**Maximum gap near the Fermi level and maximum atomic spin moment for a set of point defects in crystals that contain indium**

The table below lists maximum gap near the Fermi level and maximum atomic spin moment for 10 point defects in crystals that contain indium, all calculated at the PBEsol level with VASP 6.6.1.

| crystal | crystal structure | defect | max. gap near the Fermi level (eV) | max. spin moment of an atom (μB) |
|---|---|---|---|---|
| GaInO3 | Cm | Ga vacancy (4-fold site), cell of 29 atoms | 1.129 | 0.527 |
| Na3In2CoO6 | C2/m | 16.7% N | 0.325 | 0.571 |
| InPS4 | C2 | 25% As, +0.75% biaxial strain in the (100) plane | 0.660 | 0.317 |
| Al2GaInSe6 | P1 | 25% Ti | 0.915 | 0.717 |
| KInTe2 | I4/mcm | Ti-doped, cell of 32 atoms | 0.907 | 0.712 |
| Al2GaInN4 | P-42m | C-doped, cell of 32 atoms | 1.176 | 0.251 |
| Al2GaInO6 | Cm | P-doped, cell of 30 atoms | 1.163 | 0.278 |
| NbInSi2O8 | I-4m2 | Nb-on-Si antisite (site 1 of 2), cell of 36 atoms | 3.050 | 0.237 |
| Ga3InO6 | Cm | 16.7% N | 0.679 | 0.549 |
| In2O3 | R-3c | In vacancy, cell of 29 atoms | 0.962 | 0.484 |

Among these crystals, the Nb-on-Si antisite in NbInSi2O8 has the largest maximum gap near the Fermi level (3.050 eV) and Na3In2CoO6 with 16.7% N the smallest (0.325 eV). Crystals with a larger maximum gap near the Fermi level mostly have a smaller maximum atomic spin moment, though not in every case. The trend does not hold for Al2GaInSe6 with 25% Ti and InPS4 with 25% As. Although Al2GaInSe6 with 25% Ti has the larger maximum gap near the Fermi level (0.915 eV against 0.660 eV), its maximum atomic spin moment is larger: 0.717 μB against 0.317 μB.